**Table of density and volume per atom for crystals that contain selenium**

The table below lists the calculated density and volume per atom of 14 crystals that contain selenium, obtained with PET-OMAD-S in UPET 0.3.1. Keep in mind that the mean atomic mass follows from the formula alone.

```
crystal        structure  density (g/cm³)  mean atomic mass (u)  volume per atom (Å³)
ZrHfSe4           I4_1/a            6.873                 97.60                  23.6
Li2HgSiSe4         I-42m            4.930                 69.80                  23.5
ZnBeTeSe            Pmm2            5.257                 70.24                  22.2
YSe            rock salt            6.054                 83.94                  23.0
LuSe         zinc blende            7.268                126.97                  29.0
Zn4TeSe2S           C2/m            6.339                 72.39                  19.0
MgCdHgSe3           P3m1            5.740                 95.70                  27.7
ZnCuSe2              R3m            5.681                 71.72                  21.0
In3AgAs2Se2        P-4m2            5.674                 95.01                  27.8
CdPb3Te2Se2         R-3m            8.152                143.39                  29.2
Sc2GeSe4           I-4m2            4.997                 68.35                  22.7
MgCd4Se5           I-4m2            5.201                 86.88                  27.7
SnPb3Se4           Pm-3m            7.845                132.02                  27.9
ZnCd3Se4              Cm            5.601                 89.81                  26.6
```

- Reading down the column, CdPb3Te2Se2 has the highest density, 8.152 g/cm³, and Li2HgSiSe4 the lowest, 4.930 g/cm³.
- As a rule, though not without exceptions, a higher mean atomic mass goes together with a higher density in this table.
- In3AgAs2Se2 runs against this trend. Its mean atomic mass is higher than that of Zn4TeSe2S (95.01 u against 72.39 u), yet its density is lower (5.674 g/cm³ against 6.339 g/cm³).
- Why is In3AgAs2Se2 less dense than Zn4TeSe2S despite its heavier atoms? Each atom occupies more space (27.8 Å³ against 19.0 Å³), and since density is mean atomic mass over volume per atom, this outweighs the extra mass.
- We find a further exception in MgCd4Se5 and ZnCuSe2. Although MgCd4Se5 has the higher mean atomic mass of the two, 86.88 u compared with 71.72 u, its density (5.201 g/cm³) is lower than that of ZnCuSe2 (5.681 g/cm³).
- Since density is mean atomic mass over volume per atom, the volume term decides here. The atoms of MgCd4Se5 occupy 27.7 Å³ each, those of ZnCuSe2 only 21.0 Å³, so MgCd4Se5 is the less dense of the two despite its heavier atoms.